**Calculated band gaps for crystals of three elements**

This table gives 6 crystals of three elements with their band gaps, calculated in VASP 6.6.1 with G0W0@HSE06. Geometries come from an earlier relaxation with PBEsol. The mean atomic mass column comes from the formula, not from the calculations.

```
crystal          band gap (eV)  mean atomic mass (u)
AgBiTe2 (R3m)              0.9                143.01
CsMnSb (P4/nmm)            1.3                103.20
KMnSb (P4/nmm)             1.8                 71.93
RbMnSb (P4/nmm)            1.6                 87.39
AgBiS2 (R3m)               2.4                 95.24
ZnCd3S4 (P-43m)            2.7                 66.36
```

ZnCd3S4 has the largest band gap at 2.7 eV. AgBiTe2 has the smallest band gap at 0.9 eV. A higher mean atomic mass generally goes with a smaller band gap here, though not in every case. Compare AgBiS2 and KMnSb. AgBiS2 has a higher mean atomic mass (95.24 u vs 71.93 u), but its band gap is larger: 2.4 eV vs 1.8 eV. Down the group, band gap falls at each step: KMnSb 1.8 eV, RbMnSb 1.6 eV, CsMnSb 1.3 eV.